# Table of maximum zone-centre phonon frequency without LO shift and band gap for crystals that contain indium

This table contains calculated maximum zone-centre phonon frequency without LO shift and band gap for 8 crystals that contain indium. Method: PBEsol. Program: VASP.

| crystal | structure | max. phonon at Γ, no LO shift (cm⁻¹) | band gap (eV) |
|---|---|---|---|
| InF3 | R-3c | 582 | 4.144 |
| NbInSn2O6 | P4/mmm | 758 | 1.115 |
| GaIn3P4 | P-4m2 | 342 | 0.705 |
| Sc2InBN4 | P2/m | 1534 | 0.268 |
| AlIn3Bi4 | P3m1 | 264 | 0.000 |
| InS | I4/mcm | 331 | 0.000 |
| Al2In3Sb3As2 | R3m | 306 | 0.000 |
| In8As5P3 | Amm2 | 315 | 0.000 |

Where the maximum zone-centre phonon frequency without LO shift is higher, the band gap is mostly larger as well. The tendency does not hold in every case. Compare Sc2InBN4 and InF3: the former has the higher maximum zone-centre phonon frequency without LO shift (1534 cm⁻¹ against 582 cm⁻¹), but its band gap is smaller (0.268 eV against 4.144 eV).

The band gaps given here, calculated with PBEsol, are expected to be smaller than measured band gaps in most cases.